**Calculated gap between filled and empty levels and maximum atomic spin moment of point defects in crystals that contain selenium**

Calculations with HSE06, run in VASP 6.6.1, provide the gap between filled and empty levels and maximum atomic spin moment of the 8 point defects in crystals that contain selenium below. The crystal structures come from an earlier relaxation with a different method, r2SCAN.

```
crystal	crystal structure	defect	gap between filled and empty levels (eV)	max. spin moment of an atom (μB)
Zn2Cd2SeS3	R3m	Cd vacancy (site 1 of 2), cell of 31 atoms	0.00	0.283
MgZnSe2	I-42d	Ag-doped, cell of 32 atoms	0.00	0.137
Li2Se	antifluorite	As-doped, cell of 48 atoms	0.00	0.301
Sb4Te3Se3	–	Si-doped, sheet, cell of 20 atoms	0.21	0.160
ReSeS	F-43m	Br-doped, cell of 24 atoms	0.54	0.540
Mg2SeS	R3m	In-doped, cell of 28 atoms	0.55	0.300
Re2MoSe4	P1	Ru-doped, cell of 28 atoms	0.74	0.581
Sn2SeO3	R-3m	P-doped, cell of 24 atoms	1.13	0.337
```

A similar maximum atomic spin moment does not mean a similar gap between filled and empty levels: As-doped Li2Se has 0.301 μB and 0.00 eV, In-doped Mg2SeS has 0.300 μB and 0.55 eV. The maximum atomic spin moment and the gap between filled and empty levels mostly rise together: a larger maximum atomic spin moment usually comes with a larger gap between filled and empty levels. One exception involves As-doped Li2Se and Si-doped Sb4Te3Se3. The maximum atomic spin moment of As-doped Li2Se (0.301 μB) exceeds that of Si-doped Sb4Te3Se3 (0.160 μB), while its gap between filled and empty levels (0.00 eV) is smaller than that of Si-doped Sb4Te3Se3 (0.21 eV).